**Band gap and density of crystals of space group R-3m**

Computed with PBEsol (SIESTA 5.4.2): band gap and density for 8 crystals of space group R-3m.

| crystal | band gap (eV) | density (g/cm³) |
|---|---|---|
| TaNbC2 | 0.000 | 11.221 |
| TaWSi2 | 0.000 | 10.881 |
| Tl4As3 | 0.000 | 9.549 |
| Hf2Ti3N5 | 0.000 | 9.236 |
| ZrRuN2 | 0.383 | 8.757 |
| InCo3SnS2 | 0.153 | 7.414 |
| RbLuSe2 | 1.812 | 6.067 |
| Li9P2N | 0.976 | 1.146 |

The band gap and the density tend to move in opposite directions: larger band gap, lower density. ZrRuN2 breaks the pattern relative to InCo3SnS2, with a larger band gap (0.383 eV vs 0.153 eV) but a higher density (8.757 g/cm³ vs 7.414 g/cm³).